## Maximum gap near the Fermi level and maximum atomic spin moment for a set of point defects in crystals that contain silicon

The table covers 16 point defects in crystals that contain silicon. Their maximum gap near the Fermi level and maximum atomic spin moment were not measured but calculated, using PBE as implemented in GPAW.

```
crystal     crystal structure                                      defect  max. gap near the Fermi level (eV)  max. spin moment of an atom (μB)
Ca2SiCO6                  R32                                      25% Na                               3.765                             0.127
TiSiO4                     C2                                     12.5% F                               3.897                             0.420
SiO2                       C2                   B-doped, cell of 24 atoms                               5.458                             0.143
Zr2SiGeO8                 I-4  Zr vacancy (site 2 of 2), cell of 23 atoms                               3.529                             0.334
Si2N2O                 Cmc2_1                   S-doped, cell of 30 atoms                               2.721                             0.252
SiGeN2O                    Cm                   B-doped, cell of 30 atoms                               3.174                             0.115
Mg2SiSnN4                  C2                  Al-doped, cell of 32 atoms                               2.219                             0.069
SiGe5N8                   I-4  N vacancy (next to 3 Ge), cell of 27 atoms                               0.600                             0.145
HfSiO4                 P6_3mc                                      25% In                               3.511                             0.173
Si2GeO6                    C2                  In-doped, cell of 36 atoms                               3.822                             0.117
Si3N4                   I-43d                   B-doped, cell of 28 atoms                               3.658                             0.040
SiGeO4                     C2                                     6.25% N                               1.820                             0.278
Si2GeN4                    Cc                                     6.25% C                               1.719                             0.228
Si3GeSn2N8                 C2                  In-doped, cell of 28 atoms                               1.179                             0.096
Si5P6O25                  R-3  Si vacancy (site 3 of 3), cell of 35 atoms                               5.193                             0.440
Si5GeN8                    Cc                   C-doped, cell of 28 atoms                               2.881                             0.239
```

The maximum atomic spin moment ranged from 0.040 μB for B-doped Si3N4 to 0.440 μB for the Si vacancy in Si5P6O25. Knowing the maximum gap near the Fermi level of a crystal here gave no clear indication of its maximum atomic spin moment. The 8 crystals that contain nitrogen averaged 0.148 μB in maximum atomic spin moment, while all other crystals averaged 0.254 μB. TiSiO4 with 12.5% F and In-doped Si2GeO6 had nearly the same maximum gap near the Fermi level (3.897 eV and 3.822 eV) but clearly different maximum atomic spin moments (0.420 μB and 0.117 μB).